The table below lists the volume per atom and minimum optical phonon frequency of 10 crystals of space group I4_1md, all calculated with PET-OMat-S in UPET.

| crystal | volume per atom (Å³) | min. optical phonon at Γ (cm⁻¹) |
|---|---|---|
| YNbO4 | 13.6 | -89.3 |
| LaAlPb | 28.4 | -68.9 |
| Ti2TeS2 | 22.6 | -66.8 |
| LaInAs | 28.5 | 40.5 |
| B2TeS2 | 17.1 | 62.7 |
| NbVO4 | 11.6 | 70.8 |
| HfVO4 | 11.5 | 92.6 |
| WMoC | 12.6 | 94.6 |
| VGeO4 | 10.0 | 160.7 |
| TiNbCN | 10.6 | 164.1 |

Looking down the volume per atom column, the largest value belongs to LaInAs (28.5 Å³) and the smallest to VGeO4 (10.0 Å³). Here the minimum optical phonon frequency and the volume per atom tend to move in opposite directions. Check LaInAs and YNbO4 for yourself. LaInAs has the higher minimum optical phonon frequency (40.5 cm⁻¹, against -89.3 cm⁻¹ for YNbO4), yet its volume per atom (28.5 Å³) is larger than that of YNbO4 (13.6 Å³). Splitting the table helps: the 4 crystals that contain oxygen average 11.7 Å³ in volume per atom, while the others average 20.0 Å³.

A word on reading the table: the phonon frequencies shown as negative are imaginary frequencies. They show that this form of the structure is not stable.